## Minimum direct gaps across a set of crystals of space group P4/mmm

For 7 crystals of space group P4/mmm, the table gives the minimum direct gaps obtained from PW91 calculations in SIESTA. Before these calculations, all structures were relaxed with PBEsol. From the formula alone follows the mean atomic mass, which is therefore not a calculated quantity.

```
crystal    minimum direct gap (eV)  mean atomic mass (u)
Li4BrCl3                     3.994                 26.75
Mg3ZnO4                      3.615                 25.29
Ba2ZrTiO6                    2.365                 50.97
Ba2HfTiO6                    2.014                 59.70
Ca2ZrTiO6                    1.972                 31.52
BaCaTi2O6                    1.921                 36.91
Ag4BrCl3                     0.388                 77.22
```

The largest minimum direct gap in the table belongs to Li4BrCl3 (3.994 eV), the smallest to Ag4BrCl3 (0.388 eV). Where the minimum direct gap is larger, the mean atomic mass is usually lower. An exception is Ba2ZrTiO6 against Ca2ZrTiO6: Ba2ZrTiO6 has the larger minimum direct gap of the two (2.365 eV against 1.972 eV), yet its mean atomic mass of 50.97 u is higher than that of Ca2ZrTiO6 (31.52 u). Calculations of this kind do not show whether all of these crystals can be made, and some exist only on paper.